### Table: maximum shift of a host atom, defect formation energy, maximum atomic spin moment and outward shift of the neighbours for point defects in crystals that contain gallium

For this entry we calculated the maximum shift of a host atom, defect formation energy, maximum atomic spin moment and outward shift of the neighbours of 15 point defects in crystals that contain gallium, using r2SCAN as implemented in the unnamed plane-wave code.

```
crystal     crystal structure                                      defect  max. shift of a host atom (Å)  defect formation energy (eV)  max. spin moment of an atom (μB)  mean outward shift of neighbours (Å)
Sc3GaO6                   R-3  Sc vacancy (site 1 of 2), cell of 39 atoms                            0.3                         15.04                             0.314                                 0.100
Al3GaO6                    Cm  Al vacancy (site 1 of 3), cell of 29 atoms                            0.4                         13.25                             0.639                                 0.224
AlGa3O6                    R3                Al vacancy, cell of 39 atoms                            0.3                         12.99                             0.527                                 0.190
Al2GaInO6                  R3  Al vacancy (site 2 of 2), cell of 39 atoms                            0.4                         12.67                             0.503                                 0.204
MgGaInO4                  R3m                Mg vacancy, cell of 27 atoms                            0.2                          9.65                             0.482                                 0.151
GaIn3N4                 P-43m                Ga vacancy, cell of 31 atoms                            0.4                          7.50                             0.539                                 0.409
GaInN2                     Cm  Ga vacancy (site 2 of 3), cell of 35 atoms                            0.3                          7.26                             0.600                                 0.283
GaAlN2                     Cm   N vacancy (site 4 of 6), cell of 35 atoms                            0.1                          6.50                             0.043                                -0.004
ScZn3GaO6                 R3m  Zn vacancy (site 3 of 3), cell of 32 atoms                            0.3                          6.28                             0.438                                 0.273
Ga2O3                    R-3c                Ga vacancy, cell of 39 atoms                            0.3                          4.54                             0.574                                 0.164
Ga2InP3                 I-4m2                In vacancy, cell of 29 atoms                            0.3                          4.18                             0.117                                -0.283
Ga2CdO4                spinel         Cd-on-Ga antisite, cell of 28 atoms                            0.2                          3.98                             0.131                                 0.191
Al2Ga4InP7                R3m   P vacancy (site 1 of 7), cell of 41 atoms                            0.8                          3.58                             0.099                                -0.217
Sc2GaIn2N5                 Cm   N vacancy (site 2 of 5), cell of 29 atoms                            0.1                          2.92                             0.066                                -0.005
GaInCu2O4                C2/m                Cu vacancy, cell of 31 atoms                            0.1                          1.14                             0.156                                 0.033
```

Of all the entries, the Al vacancy in Al3GaO6 has the largest maximum atomic spin moment, at 0.639 μB, and the N vacancy in GaAlN2 has the smallest, at 0.043 μB. There is a rough trend in the table: a larger outward shift of the neighbours mostly comes with a larger maximum atomic spin moment. For the Zn vacancy in ScZn3GaO6 and the Ga vacancy in Ga2O3 the rule breaks down. The outward shift of the neighbours is 0.273 Å for the Zn vacancy in ScZn3GaO6 and 0.164 Å for the Ga vacancy in Ga2O3, while the maximum atomic spin moment is 0.438 μB for the Zn vacancy in ScZn3GaO6 and 0.574 μB for the Ga vacancy in Ga2O3, so the maximum atomic spin moment of the Zn vacancy in ScZn3GaO6 is smaller.

The defects are neutral, and their energies are for atoms exchanged with the pure elements.